The table below gives the Fermi velocity and lattice parameter a of 6 crystals with the bcc structure, calculated with rVV10 in Quantum ESPRESSO 7.5.

```
crystal  mean Fermi velocity (×10⁵ m/s)  a (Å)
Na                                10.68   4.13
Pb                                12.35   4.01
Sc                                 2.28   3.66
Li                                 8.34   3.41
Au                                13.55   3.33
W                                  7.83   3.20
```

Within this set of crystals, the Fermi velocity cannot be read off from the lattice parameter a.